**Crystals of space group P3m1: calculated density of states near the Fermi level and maximum atomic spin moment**

For 13 crystals of space group P3m1, the density of states near the Fermi level and maximum atomic spin moment were calculated with PBE using VASP 6.6.1, and the values are given below.

```
crystal,DOS within 0.2 eV of the Fermi level (states/eV per atom),max. spin moment of an atom (μB)
CoNiPt,1.227,1.9
Co7Ir3,1.180,1.8
AlNi2Ag,0.967,0.4
EuSnPN,0.902,6.4
MnCoTeSe,0.901,3.8
CdCu2O3,0.848,0.4
TiMnBiAs,0.743,3.3
VGaSiC,0.621,0.5
VPbAsN,0.508,1.1
TiGaInAs3,0.506,0.8
YbMnReSb2,0.496,2.6
HfTiCrN3,0.395,2.2
LaLu2TiO6,0.200,0.9
```

No clear relation between the maximum atomic spin moment and the density of states near the Fermi level is seen in this table. A mean maximum atomic spin moment of 3.2 μB is found for the 3 crystals that contain nitrogen, compared with 1.6 μB for the rest.